Computed shear modulus and lattice parameter c of crystals of the NiAs type

Calculated here with r2SCAN in VASP: shear modulus and lattice parameter c of 15 crystals of the NiAs type, one row per crystal.

| crystal | shear modulus (GPa) | c (Å) |
|---|---|---|
| MgTe | 24.2 | 6.8550 |
| SiGe | 33.2 | 5.7622 |
| SnTe | 20.7 | 7.8690 |
| PdTe | 19.2 | 5.7408 |
| MoP | 157.9 | 6.4000 |
| HfSe | 88.1 | 7.4272 |
| AlN | 205.1 | 4.8364 |
| PtAs | 22.7 | 5.4686 |
| TiAs | 74.1 | 6.0412 |
| PtPb | 34.2 | 5.5169 |
| PtSb | 33.9 | 5.5314 |
| PdSi | 32.9 | 5.5077 |
| GaAs | 18.9 | 6.3261 |
| YSb | 39.8 | 7.4878 |
| ZrSe | 72.8 | 7.4198 |

Knowing the lattice parameter c of a crystal here says little about its shear modulus. A pair worth recording: MoP and GaAs, nearly matched in lattice parameter c (6.4000 Å, 6.3261 Å) but clearly apart in shear modulus (157.9 GPa, 18.9 GPa). The highest shear modulus in the table belongs to AlN (205.1 GPa), the lowest shear modulus to GaAs (18.9 GPa).